I computed the Debye temperature and minimum optical phonon frequency of 9 crystals that contain tantalum at the MACE-MPA-0+D3(BJ) level with MACE, and the table below summarizes the values.

```
crystal,elastic Debye temperature (K),min. optical phonon at Γ (cm⁻¹)
Li2TaSbO6 (R3),375,111.8
Li2TaAsO6 (R3),445,122.2
Ta2Zn2O7 (Fd-3m),452,-121.3
Li2TaPO6 (R3),479,138.7
NaLiTaNbO6 (R3),494,124.0
Cs2TaNbO6 (P4/mmm),523,-315.7
TaNbN2 (Imm2),565,136.7
Na2TaNbO6 (P4/mmm),611,-134.6
TaNb3N4 (Pmm2),624,98.0
```

TaNb3N4 has the highest Debye temperature in the table, at 624 K, while the lowest Debye temperature, 375 K, belongs to Li2TaSbO6. The minimum optical phonon frequency and the Debye temperature do not appear to be related in any clear way here. Replacing one element by the elements below it in the same group lowers the Debye temperature at every step, as the series Li2TaPO6 479 K, Li2TaAsO6 445 K, Li2TaSbO6 375 K shows. Negative entries in the phonon table stand for imaginary frequencies. Where one appears, I take it to mean that the structure is not stable as given. I should add that these results say nothing about whether each crystal can actually be made. Some have not been made and exist only on paper.